Maximum atomic spin moment and density of states near the Fermi level of crystals of space group Pm

For 8 crystals of space group Pm, the maximum atomic spin moment and density of states near the Fermi level were calculated with PBE, using VASP 6.6.1. The results are given in the following table.

| crystal | max. spin moment of an atom (μB) | DOS within 0.2 eV of the Fermi level (states/eV per atom) |
|---|---|---|
| FeCo2Ni2Ru | 2.38 | 1.3 |
| Fe4CoNi4Pt | 2.81 | 0.8 |
| MnFe4Ni3Pt2 | 3.35 | 0.7 |
| Fe3CoB4 | 1.30 | 0.7 |
| Hf3MoSi4 | 0.43 | 0.5 |
| MnCoNi2B4 | 0.89 | 0.4 |
| Co2PdRuGe4 | 0.64 | 0.4 |
| TiInH2O4 | 0.80 | 0.4 |

- The data show that a larger maximum atomic spin moment is usually found alongside a higher density of states near the Fermi level.
- Against the tendency, FeCo2Ni2Ru shows a higher density of states near the Fermi level than MnFe4Ni3Pt2 (1.3 states/eV per atom against 0.7 states/eV per atom) together with a smaller maximum atomic spin moment (2.38 μB against 3.35 μB).
- The mean density of states near the Fermi level is 0.9 states/eV per atom among the 4 crystals that contain iron and 0.4 states/eV per atom among the remainder.